# Crystals that contain lanthanum: transverse speed of sound, shear modulus and formation energy

Below are 6 crystals that contain lanthanum. For each, transverse speed of sound, shear modulus and formation energy were computed with PET-MAD-S 1.6 in UPET.

```
crystal   structure  transverse speed of sound (km/s)  shear modulus (GPa)  formation energy (eV/atom)
Li2La        P6/mmm                               1.7                 9.58                        0.08
LaTe      CsCl type                               1.7                21.72                       −1.58
LaPd3Se4      Pm-3n                               2.0                28.90                       −0.99
La2SeNF        C2/m                               2.2                28.51                       −2.74
LaS       rock salt                               2.8                44.22                       −2.45
LaYB4C4        P4/m                               4.4                94.04                       −0.56
```

Where the transverse speed of sound is higher, the shear modulus is mostly higher too. Exceptions exist. Take La2SeNF: its transverse speed of sound, 2.2 km/s, is higher than that of LaPd3Se4, 2.0 km/s. Yet its shear modulus, 28.51 GPa, is lower than that of LaPd3Se4, 28.90 GPa. The shear modulus ranges from 9.58 GPa for Li2La to 94.04 GPa for LaYB4C4.